## Calculated formation energy, volume per atom and net spin moment per atom for crystals of three elements

For 14 crystals of three elements, formation energy, volume per atom and net spin moment per atom were calculated with PBE+U, using VASP. The table gives the results.

```
crystal             formation energy (eV/atom)  volume per atom (Å³)  net moment per atom (μB)
CoAg3O3 (P4_2/mnm)                      -0.560                 14.69                       0.0
GdAl9Ni3 (R32)                          -0.515                 16.27                       0.0
GdAg3Cl6 (R-3)                          -1.548                 26.40                       0.7
EuGe3Sn2 (Pbcm)                         -0.101                 26.50                       1.2
EuAu5Si3 (Cmcm)                         -0.261                 20.17                       0.0
Eu5Ag19B6 (P6/mmm)                       0.184                 18.74                       1.2
EuGa2Ir3 (P6/mmm)                       -0.487                 18.02                       1.2
Mn5In3O14 (P31m)                        -1.467                 14.02                       0.7
Eu6Mg23B (Fm-3m)                        -0.022                 26.64                       1.5
Cr3Te2O10 (P-1)                         -1.764                 11.80                       0.4
Cr2PtO5 (Cmcm)                          -1.710                 12.03                       0.0
Li4Mn3O6 (P1)                           -2.094                 10.64                       0.0
Co5PdO8 (R-3m)                          -1.241                 10.72                       0.1
TlCo2O3 (P-1)                           -1.099                 20.60                       0.8
```

Of all entries, Eu5Ag19B6 shows the highest formation energy (0.184 eV/atom) and Li4Mn3O6 the lowest (-2.094 eV/atom). Crystals with a higher formation energy mostly have a larger volume per atom as well. The tendency does not always hold. For GdAl9Ni3, the formation energy is higher than for GdAg3Cl6 (-0.515 eV/atom against -1.548 eV/atom), and still its volume per atom is smaller (16.27 Å³ against 26.40 Å³). Split the table into the 5 crystals that contain europium and the rest. The mean formation energy is -0.137 eV/atom in the first group and -1.333 eV/atom in the second.